**Calculated density of states near the Fermi level and outward shift of the neighbours of point defects in crystals that contain titanium**

This section records the density of states near the Fermi level and outward shift of the neighbours calculated for 14 point defects in crystals that contain titanium. All values came from PBE+D3(BJ) calculations carried out in VASP.

```
crystal,crystal structure,defect,DOS within 0.4 eV of the Fermi level (states/eV per atom),mean outward shift of neighbours (Å)
TiVI6,P-31m,"I vacancy, cell of 23 atoms",0.701,0.359
HfTi4Se10,P-3m1,"Se vacancy (site 4 of 5), cell of 44 atoms",0.378,0.294
TiSnSe4,P-3m1,"Se vacancy (next to 3 Ti), cell of 23 atoms",0.390,0.283
TiSn2Se6,R-3,"Sn-on-Se antisite, cell of 36 atoms",0.343,0.273
TiSe2,CdI2 type,"Se vacancy, cell of 26 atoms",0.413,0.268
HfTiTe2Se2,P3m1,"Te-on-Se antisite (next to 3 Ti), cell of 24 atoms",0.352,0.081
TiMo3S8,P-6m2,"Mo vacancy (site 2 of 2), cell of 35 atoms",0.380,0.049
TiPt2Se4S2,P3m1,"Ti-on-Pt antisite (next to 3 S and 3 Se), cell of 36 atoms",0.351,0.047
TiMoSe2S2,P3m1,"Se-on-S antisite (next to 3 Ti), cell of 24 atoms",0.268,0.042
TiSeS,P-3m1,"Ti vacancy (next to 6 S), cell of 23 atoms",0.461,0.011
TiPt2Se6,P-3m1,"Pt-on-Ti antisite, cell of 36 atoms",0.275,-0.013
TiSnTeS3,P3m1,"Ti vacancy, cell of 23 atoms",0.188,-0.045
ZrTiSe4,P2/m,"Zr vacancy, cell of 23 atoms",0.336,-0.075
TiSnSeS3,Pm,"Ti vacancy, cell of 23 atoms",0.273,-0.151
```

The density of states near the Fermi level ranged from 0.188 states/eV per atom for the Ti vacancy in TiSnTeS3 to 0.701 states/eV per atom for the I vacancy in TiVI6. The table showed a tendency for the outward shift of the neighbours to be larger in crystals where the density of states near the Fermi level was higher. Compared with the Sn-on-Se antisite in TiSn2Se6, the Ti vacancy in TiSeS had a higher density of states near the Fermi level, 0.461 states/eV per atom against 0.343 states/eV per atom, and yet a smaller outward shift of the neighbours, 0.011 Å against 0.273 Å, contrary to the tendency.